**Worked example: densities of states near the Fermi level of crystals of three elements**

In this exercise we work with 9 crystals of three elements, whose densities of states near the Fermi level were computed at the rSCAN level in GPAW 26.7.0. All geometries come from an earlier relaxation with r2SCAN. Only the mean atomic mass was obtained without calculation, simply from the formula.

```
crystal            mean atomic mass (u)  DOS within 0.2 eV of the Fermi level (states/eV per atom)
Si3Sn2Pb3 (Cm)                   117.91                                                      0.212
Pt2SiGe (Pmn2_1)                 122.72                                                      0.224
Al3AsP2 (P-3m1)                   36.30                                                      0.254
Ti2SiGe (Pmn2_1)                  49.11                                                      0.286
LaNiO3 (R-3c)                     49.12                                                      0.300
InHgPt (P3m1)                    170.16                                                      0.363
Ni3CuSn2 (P6/mmm)                 79.51                                                      0.479
LuNi2Si2 (I4/mmm)                 69.71                                                      0.569
WMoN (I-4m2)                      97.93                                                      0.596
```

Reading down the column, WMoN has the highest density of states near the Fermi level, 0.596 states/eV per atom, and Si3Sn2Pb3 the lowest, 0.212 states/eV per atom. Comparing density of states near the Fermi level with mean atomic mass row by row, no consistent pattern appears. Splitting the table helps. For the 3 crystals that contain nickel, the mean density of states near the Fermi level is 0.449 states/eV per atom, and for the remaining ones it is 0.323 states/eV per atom.